In this example we computed the maximum zone-centre phonon frequency without LO shift, Debye temperature and Young's modulus of 13 crystals of four elements. Every calculation used SevenNet-0+D3(BJ) and was run in SevenNet.

```
crystal,"max. phonon at Γ, no LO shift (cm⁻¹)",elastic Debye temperature (K),Young's modulus (GPa)
YGa2InO6 (P-3m1),669.3,471,168
AlGa3In2P6 (P3m1),400.2,303,71
ScGaCu2O4 (P-3m1),723.5,383,100
NaYSO (Pmm2),445.3,214,26
ScGa2BiO6 (R3),648.4,437,163
Y4HfGe3O14 (R-3m),767.4,558,237
BaTaNO2 (P4mm),623.2,449,231
Zr2SiSnO8 (Cmm2),791.4,609,245
KLaZr2O6 (P4/mmm),759.8,528,204
TiSiN2O (Cc),914.3,511,101
AlGaCu2O4 (P-3m1),772.1,484,154
Na3AlGeSe (Ima2),352.5,201,23
Al2Ga2InP5 (Imm2),412.1,336,75
```

- As a rule, a higher Debye temperature went along with a higher Young's modulus in this table. The rule was a tendency, and it had exceptions.
- Not all crystals followed this. Compared with BaTaNO2, TiSiN2O had a higher Debye temperature, 511 K against 449 K, and still a lower Young's modulus, 101 GPa against 231 GPa.
- The Young's modulus was highest for Zr2SiSnO8 at 245 GPa and lowest for Na3AlGeSe at 23 GPa.
- The 10 crystals that contain oxygen had a mean Young's modulus of 163 GPa. For the other crystals the mean was 56 GPa.

We should add that not every crystal in this list is known to be makeable. Calculations like ours do not show this, and some of the crystals exist only on paper.